**Calculated defect formation energy and maximum shift of a host atom of point defects in crystals that contain fluorine**

Using MACE at the MACE-MPA-0 level, the defect formation energy and maximum shift of a host atom were computed for 18 point defects in crystals that contain fluorine, and the table below reports them.

| crystal | crystal structure | defect | defect formation energy (eV) | max. shift of a host atom (Å) |
|---|---|---|---|---|
| KAgGeF6 | F-43m | Ge vacancy, cell of 35 atoms | 9.6 | 0.474 |
| CsKH2F4 | I422 | Cs-on-K antisite, −1.5% biaxial strain in the (001) plane, cell of 32 atoms | -0.1 | 0.225 |
| Na2CaOF2 | P4/mmm | Na vacancy, cell of 23 atoms | 2.2 | 0.167 |
| ScF3 | ReO3 type | H interstitial, cell of 33 atoms | 2.4 | 0.059 |
| Rb3NaMg4F12 | Im-3m | Cu interstitial, cell of 41 atoms | 3.9 | 1.074 |
| SrZnSbF | P4/nmm | Zn interstitial, cell of 33 atoms | 1.8 | 0.509 |
| Cs4PtIrF12 | P-3m1 | H interstitial, cell of 37 atoms | -0.3 | 0.628 |
| MgF2 | P4_2/mnm | F interstitial, −2.4% biaxial strain in the (001) plane, cell of 25 atoms | 7.0 | 0.953 |
| CsRbGeF6 | F-43m | Cs vacancy, cell of 35 atoms | 5.2 | 0.068 |
| K2MgZnF6 | Fm-3m | Cu interstitial, cell of 31 atoms | 4.2 | 1.111 |
| CsCaF3 | cubic perovskite | O interstitial, cell of 36 atoms | 2.7 | 0.971 |
| CsHF2 | I4/mcm | Cs vacancy, cell of 31 atoms | 4.3 | 0.494 |
| AlGaF6 | P4/mmm | Al interstitial, cell of 33 atoms | 3.6 | 0.095 |
| BaPdF4 | I4/mcm | Pd vacancy, cell of 23 atoms | 1.7 | 2.792 |
| AlF3 | ReO3 type | Al vacancy, cell of 31 atoms | 17.3 | 0.064 |
| Li2HfF6 | P-31m | Hf interstitial, cell of 28 atoms | 5.8 | 3.754 |
| KCaCO3F | P-6m2 | Ca vacancy, cell of 27 atoms | 9.3 | 0.375 |
| CaF2 | fluorite | O interstitial, cell of 25 atoms | 3.0 | 1.688 |

In this table, defect formation energy and maximum shift of a host atom show no clear relation to each other. Among all entries, the Al vacancy in AlF3 shows the highest defect formation energy and the H interstitial in Cs4PtIrF12 the lowest defect formation energy, with values of 17.3 eV and -0.3 eV respectively. The defect energies are for neutral defects, where atoms are exchanged with the pure elements.